# Table of net spin moments per atom for crystals that contain cobalt

Below are the net spin moments per atom of 13 crystals that contain cobalt. They were calculated with PBEsol. The program was Quantum ESPRESSO. Unlike the other columns, the mean atomic mass does not come from the calculations. It is read off the formula.

```
crystal,structure,net moment per atom (μB),mean atomic mass (u)
Na3TiCo2O6,C2/m,0.1,27.6
La2Ti3CoO10,I-4m2,0.2,40.0
Co2SiGe,P2_1/m,0.1,54.6
CoNi2Cu3,P3m1,0.4,61.2
CoCu,CsCl type,0.7,61.2
Ba2CoCu2SeSO2,Cmmm,0.2,67.1
CoPtRu6Si8,Pm,0.0,67.8
CoNiPd,P-3m1,0.9,74.7
Co3Ag2,R-3m,1.0,78.5
Co2AgSn,F-43m,0.7,86.1
CoIrRu,P3m1,0.0,117.4
FeCoNi4Pt6,I4/mmm,0.8,126.7
CoW15,Pm-3m,0.1,176.0
```

Consider the 3 crystals that contain nickel. Their net spin moment per atom has a mean of 0.7 μB. The other crystals have a mean net spin moment per atom of 0.3 μB. The mean atomic mass does not follow the net spin moment per atom in any clear way here.